Calculated mean nearest-neighbour distance, density and transverse speed of sound of crystals that contain silicon

The table below lists the mean nearest-neighbour distance, density and transverse speed of sound of 12 crystals that contain silicon. All values were calculated with LDA using CP2K.

```
crystal            mean nearest-neighbour distance (Å)  density (g/cm³)  transverse speed of sound (km/s)
SiO2 (rutile)                                   1.7532             4.34                               7.2
Si5C3 (P-43m)                                   1.9686             3.02                               6.5
Si5C (P3m1)                                     2.1051             2.61                               5.0
ZnSiN2 (P3m1)                                   1.7659             4.94                               4.5
Si5Sn (I-4m2)                                   2.3824             3.34                               4.1
SiGe (Pmm2)                                     2.3644             4.06                               3.9
CaScSiH (P-6m2)                                 2.3251             2.65                               3.4
SiO2 (R32)                                      1.6086             2.14                               3.2
ZnAlGaSiAs4 (I-4)                               2.3830             4.72                               3.1
Si2Ge3Pb (Imm2)                                 2.4105             5.79                               2.9
Cu2HgSiTe4 (Aem2)                               2.5662             6.64                               1.9
CuAgHgSiTe4 (I-4)                               2.5901             6.62                               1.7
```

If we compare the transverse speed of sound with the mean nearest-neighbour distance, we see a general tendency for a higher transverse speed of sound to come with a smaller mean nearest-neighbour distance. Si5C and SiO2 (R32) are one example that goes against this tendency. Si5C has the higher transverse speed of sound (5.0 km/s against 3.2 km/s), but its mean nearest-neighbour distance is larger: 2.1051 Å against 1.6086 Å. Among the crystals in the table, SiO2 (rutile) has the highest transverse speed of sound (7.2 km/s), and CuAgHgSiTe4 has the lowest transverse speed of sound (1.7 km/s).